**Crystals of space group P4/mmm that contain fluorine, calculated Young's modulus, bulk modulus and linear thermal expansion coefficient at 300 K**

The table lists the Young's modulus, bulk modulus and linear thermal expansion coefficient at 300 K of 7 crystals of space group P4/mmm that contain fluorine. All values were calculated with PET-OMAD-S in UPET.

```
crystal	Young's modulus (GPa)	bulk modulus (GPa)	linear thermal expansion at 300 K (×10⁻⁶/K)
SrCaF4	99.0	78	19
CaPbF4	78.0	77	24
BaSrF4	70.6	64	20
SrPbF4	67.4	74	22
Na2HF	62.0	30	34
RbKF2	40.3	29	43
CsRbF2	32.7	26	41
```

In most cases, where the Young's modulus is higher, the linear thermal expansion coefficient at 300 K is smaller. The trend fails for CaPbF4 against BaSrF4. Young's modulus: 78.0 GPa and 70.6 GPa. Linear thermal expansion coefficient at 300 K: 24 ×10⁻⁶/K and 20 ×10⁻⁶/K. The linear thermal expansion coefficient at 300 K of CaPbF4 is larger despite the higher Young's modulus.